The unnamed code was used with PBEsol for all entries. The table holds density and mean nearest-neighbour distance. It covers 9 crystals of three elements.

| crystal | structure | density (g/cm³) | mean nearest-neighbour distance (Å) |
|---|---|---|---|
| YAuS2 | R-3m | 5.592 | 2.379 |
| Mg2In3Cd3 | P1 | 6.814 | 3.104 |
| In4SnPb3 | I-42m | 8.812 | 3.021 |
| Zn3SeS2 | P-3m1 | 5.651 | 2.533 |
| In4Cu7Au | P2/m | 10.174 | 2.629 |
| Ga2AsN | F-43m | 5.583 | 2.114 |
| GaInN2 | Pmc2_1 | 6.638 | 1.999 |
| Ga3AsP2 | Cc | 4.581 | 2.368 |
| Cu3AuSn4 | C2/m | 9.252 | 2.590 |

The top value of the mean nearest-neighbour distance belongs to Mg2In3Cd3: 3.104 Å. The bottom value belongs to GaInN2: 1.999 Å. Compare the density with the mean nearest-neighbour distance. Crystals with a higher density mostly have a larger mean nearest-neighbour distance too. This is a tendency, not a rule. In4Cu7Au and Mg2In3Cd3 break this trend. In4Cu7Au has the higher density of the two, 10.174 g/cm³ against 6.814 g/cm³. Yet its mean nearest-neighbour distance is smaller: 2.629 Å against 3.104 Å.